**Calculated maximum atomic spin moment, degree of spin polarisation near the Fermi level and density of states near the Fermi level of crystals that contain rhodium**

Calculations with PBE in GPAW provided the maximum atomic spin moment, degree of spin polarisation near the Fermi level and density of states near the Fermi level of 11 crystals that contain rhodium, which are presented in the following table.

| crystal | max. spin moment of an atom (μB) | degree of spin polarisation (%) | DOS within 0.2 eV of the Fermi level (states/eV per atom) |
|---|---|---|---|
| Co3Rh (Cu3Au type) | 1.8 | 53.63 | 1.3 |
| Co2Rh (Immm) | 1.8 | 47.53 | 1.4 |
| Co2Rh (C2/m) | 1.9 | 42.86 | 1.4 |
| Co2NiRh (Pmm2) | 1.9 | 42.57 | 1.0 |
| Fe3RhN (Pm-3m) | 2.6 | 40.29 | 0.9 |
| Co3Rh (Pmm2) | 1.8 | 35.18 | 1.0 |
| CuRh (CsCl type) | 0.8 | 33.45 | 1.2 |
| Co8RhIr (P3m1) | 1.8 | 32.34 | 1.1 |
| CoRh (P3m1) | 1.8 | 10.58 | 1.4 |
| RhRu (CsCl type) | 0.2 | 8.45 | 2.2 |
| MnRhBiAs (P3m1) | 3.6 | 6.30 | 0.6 |

- In the majority of cases, the crystals of larger maximum atomic spin moment are those of lower density of states near the Fermi level.
- An exception is Co2Rh (C2/m). Its maximum atomic spin moment (1.9 μB) is larger than that of Co3Rh (Pmm2) (1.8 μB), yet its density of states near the Fermi level, 1.4 states/eV per atom, is higher than the 1.0 states/eV per atom of Co3Rh (Pmm2).
- A further exception concerns Co2Rh (Immm) and CuRh: Co2Rh (Immm) has the larger maximum atomic spin moment (1.8 μB against 0.8 μB), yet its density of states near the Fermi level is higher than that of CuRh (1.4 states/eV per atom against 1.2 states/eV per atom).
- The density of states near the Fermi level ranges from 0.6 states/eV per atom for MnRhBiAs to 2.2 states/eV per atom for RhRu.